This memo collects calculated density, volume per atom and maximum zone-centre phonon frequency without LO shift for 9 crystals of space group P3m1. The calculations were run with PET-OMAD-S in UPET 0.3.1.

| crystal | density (g/cm³) | volume per atom (Å³) | max. phonon at Γ, no LO shift (cm⁻¹) |
|---|---|---|---|
| Mg2AsI | 3.336 | 31.164 | 329 |
| AlSbAsP | 3.973 | 26.605 | 468 |
| MgZn2O3 | 4.746 | 11.842 | 575 |
| Ga2SbP | 5.043 | 24.054 | 329 |
| In6SbAs2P3 | 5.254 | 27.745 | 314 |
| Si4Sn5Pb7 | 6.745 | 33.178 | 292 |
| MgHg2O3 | 8.634 | 15.176 | 579 |
| W5MoN6 | 13.219 | 11.506 | 777 |
| Ta4WMoC6 | 13.916 | 10.696 | 707 |

The largest volume per atom in the table belongs to Si4Sn5Pb7 (33.178 Å³), and the smallest belongs to Ta4WMoC6 (10.696 Å³). The volume per atom and the maximum zone-centre phonon frequency without LO shift mostly move in opposite directions. A crystal with a larger volume per atom usually has a lower maximum zone-centre phonon frequency without LO shift. One exception: Mg2AsI has a larger volume per atom than In6SbAs2P3 (31.164 Å³ against 27.745 Å³), while the maximum zone-centre phonon frequency without LO shift of Mg2AsI is higher (329 cm⁻¹ against 314 cm⁻¹).